**Comparing shortest interatomic distance and c/a ratio across crystals that contain zinc**

The table lists the shortest interatomic distance and c/a ratio of 9 crystals that contain zinc. We calculate all values with PBEsol in the unnamed plane-wave code.

| crystal | shortest distance (Å) | c/a |
|---|---|---|
| AlZnInO4 (R3m) | 1.880 | 7.87 |
| ZnS (R3m) | 2.318 | 7.37 |
| TiZnO3 (R-3) | 1.869 | 2.73 |
| ZnSnO3 (R3c) | 1.993 | 2.65 |
| ZnSnO3 (R-3) | 2.024 | 2.64 |
| Cu2ZnSnSe4 (I-4) | 2.384 | 2.00 |
| ZnGeAs2 (chalcopyrite) | 2.436 | 1.98 |
| ZnS (wurtzite) | 2.319 | 1.64 |
| MgZn2 (P6_3/mmc) | 2.522 | 1.62 |

Most crystals follow one pattern here: the larger the shortest interatomic distance, the smaller the c/a ratio. Compared with ZnSnO3 (R3c), ZnS (R3m) goes against the trend. It has a larger shortest interatomic distance, 2.318 Å instead of 1.993 Å, and still its c/a ratio of 7.37 is larger than the 2.65 of ZnSnO3 (R3c). With a shortest interatomic distance of 2.318 Å for ZnS (R3m) and 2.319 Å for ZnS (wurtzite), the two crystals are almost equal in this respect, yet the c/a ratio is 7.37 for ZnS (R3m) and 1.64 for ZnS (wurtzite). MgZn2 has the largest shortest interatomic distance in the table (2.522 Å), and TiZnO3 has the smallest shortest interatomic distance (1.869 Å).